**Table of band gaps for crystals that contain gold**

We calculated the band gaps of 8 crystals that contain gold. The method was HSEsol, and the program was VASP 6.6.1. The atomic positions and cells had been relaxed with PBE+D3(BJ) before these runs. The calculations do not give the mean atomic mass. We obtain it from the formula.

| crystal | structure | mean atomic mass (u) | band gap (eV) |
|---|---|---|---|
| AuI | P4_2/ncm | 162 | 2.11 |
| AuSbSe2 | P4mm | 119 | 0.00 |
| InAuBr4 | C2/m | 105 | 1.48 |
| GaAuBr4 | C2/m | 98 | 2.64 |
| AuSbS2 | P4mm | 96 | 0.00 |
| ScAuBr4 | C2/m | 94 | 1.81 |
| AuSbO2 | P4mm | 88 | 1.11 |
| GaAuCl4 | C2/m | 68 | 2.29 |

No clear pattern connects the band gap with the mean atomic mass in this table. The band gap averages 0.37 eV over the 3 crystals that contain antimony. Over the other crystals it averages 2.07 eV.